## Results for films with (110) faces that contain arsenic: minimum direct gap and ionisation energy

Calculations with PBE in the unnamed plane-wave code gave the minimum direct gap and ionisation energy of the 12 films with (110) faces that contain arsenic shown below.

```
crystal         crystal structure                     film  minimum direct gap (eV)  ionisation energy (eV)
In3SbAs2(110)                   –  13 Å, Sb at the surface                     0.27                   4.515
Ga2SbAs(110)                    –   9 Å, As at the surface                     0.71                   4.537
Ga5Sb3As2(110)                  –  11 Å, As at the surface                     0.45                   4.618
InAs(110)             zinc blende                   10.9 Å                     0.58                   4.853
GaAs(110)             zinc blende                    8.1 Å                     1.16                   4.956
In3As2P(110)                    –   13 Å, P at the surface                     0.49                   4.984
In2AsP(110)                 I-42d                   12.9 Å                     0.73                   5.013
BAs(110)              zinc blende                   15.3 Å                     1.44                   5.083
B7As2P5(110)                    –  11 Å, As at the surface                     1.41                   5.230
Al2AsP(110)                     –   8 Å, As at the surface                     1.66                   5.456
AlAs(110)             zinc blende                    4.1 Å                     2.13                   5.635
Mg2As2O7(110)                C2/m                   10.4 Å                     3.33                   7.626
```

Of all entries, Mg2As2O7(110) has the largest minimum direct gap, at 3.33 eV. In3SbAs2(110) has the smallest, at 0.27 eV. Where the ionisation energy is higher, the minimum direct gap is mostly larger too. Compare In3As2P(110) and Ga2SbAs(110). The ionisation energy is higher for In3As2P(110) (4.984 eV) than for Ga2SbAs(110) (4.537 eV), while the minimum direct gap is smaller for In3As2P(110) (0.49 eV) than for Ga2SbAs(110) (0.71 eV). Averaged over the 4 crystals that contain indium, the minimum direct gap is 0.52 eV. The remaining crystals average 1.54 eV.